Here we compare 8 crystals of space group R3m that contain arsenic by their density of states near the Fermi level and formation energy. The values are not measured but calculated, with PBE in SIESTA 5.4.2. The mean atomic mass is not a result of the calculations. It follows directly from the chemical formula.

```
crystal	DOS within 0.2 eV of the Fermi level (states/eV per atom)	mean atomic mass (u)	formation energy (eV/atom)
MgRuAs2	1.0	68.8	0.122
MgIrAs2	0.5	91.6	0.113
ZnPbAsP	0.2	94.6	0.080
ZnGeAsP	0.2	61.0	-0.009
ZnSiAsP	0.3	49.8	-0.029
ZnSnAsP	0.1	72.5	-0.064
BeGeAs2	0.0	57.9	-0.077
YSc2Al2As5	0.2	60.7	-0.903
```

The highest density of states near the Fermi level in the table belongs to MgRuAs2, at 1.0 states/eV per atom, and the lowest to BeGeAs2, at 0.0 states/eV per atom. By and large, density of states near the Fermi level and formation energy rise together in this table, with a higher density of states near the Fermi level usually meaning a higher formation energy. The tendency has exceptions. One is ZnSiAsP, which has a higher density of states near the Fermi level than ZnPbAsP (0.3 states/eV per atom against 0.2 states/eV per atom) but a formation energy of -0.029 eV/atom, lower than the 0.080 eV/atom of ZnPbAsP.

Not every crystal considered here is necessarily one that can be made. Calculations of this type do not decide the question, and some of the crystals exist only on paper.